### Calculated density of states near the Fermi level, formation energy and mean nearest-neighbour distance of crystals that contain titanium

We report the density of states near the Fermi level, formation energy and mean nearest-neighbour distance of 17 crystals that contain titanium, calculated at the PBE level with VASP 6.6.1. The formula alone determines the mean atomic mass listed in the table. Whether each of these crystals can be synthesised is not settled by such calculations. Some of them exist only on paper.

```
crystal             DOS within 0.2 eV of the Fermi level (states/eV per atom)  mean atomic mass (u)  formation energy (eV/atom)  mean nearest-neighbour distance (Å)
TiTaRe2 (P4mm)                                                           0.51                150.31                       -0.21                                 2.72
Ti3W4 (Fmmm)                                                             1.21                125.57                        0.00                                 2.73
ZrTiW2Si4 (Pm)                                                           0.67                 77.39                       -0.36                                 2.53
TiTaVC (R3m)                                                             1.01                 72.94                       -0.31                                 2.32
TiTaCo6 (P-6m2)                                                          1.21                 72.80                       -0.22                                 2.47
ZrTiGe2 (Amm2)                                                           0.45                 71.09                       -0.52                                 2.67
HfTi2TaSi4 (Pmm2)                                                        0.57                 70.94                       -0.42                                 2.60
HfTi2TaN4 (I-4m2)                                                        0.44                 63.90                       -1.53                                 2.17
TiTaC2 (P-4m2)                                                           0.36                 63.21                       -0.22                                 2.07
Hf2Ti3C2N3 (R3m)                                                         0.28                 56.66                       -1.41                                 2.19
Ti4ZnSnC2 (P-6m2)                                                        0.46                 49.95                       -0.67                                 2.33
TiAl2Mo (P4/mmm)                                                         0.77                 49.45                       -0.23                                 2.76
ZrHfTi3N5 (Imm2)                                                         0.39                 48.34                       -1.71                                 2.16
TiNbAl5Co (P4/mmm)                                                       0.68                 41.83                       -0.29                                 2.68
Y2TiNiO6 (P4/mmm)                                                        0.19                 38.04                       -2.59                                 2.04
Ca2TiNbO6 (P4/mmm)                                                       0.20                 31.69                       -2.96                                 2.11
Ti2V2CN3 (Pmm2)                                                          0.55                 31.46                       -1.23                                 2.07
```

With 0.00 eV/atom, the formation energy of Ti3W4 is the highest in the set. At the other end, Ca2TiNbO6 has -2.96 eV/atom. Where the density of states near the Fermi level is higher, the formation energy is usually higher too. This does not hold for Ti2V2CN3 and TiTaC2: Ti2V2CN3 has the higher density of states near the Fermi level (0.55 states/eV per atom against 0.36 states/eV per atom), but its formation energy is lower (-1.23 eV/atom against -0.22 eV/atom). A further exception is TiTaVC: its density of states near the Fermi level of 1.01 states/eV per atom is higher than the 0.51 states/eV per atom of TiTaRe2, yet its formation energy of -0.31 eV/atom is lower than that of TiTaRe2 (-0.21 eV/atom). The 4 crystals that contain nitrogen have a mean formation energy of -1.47 eV/atom, the others -0.69 eV/atom.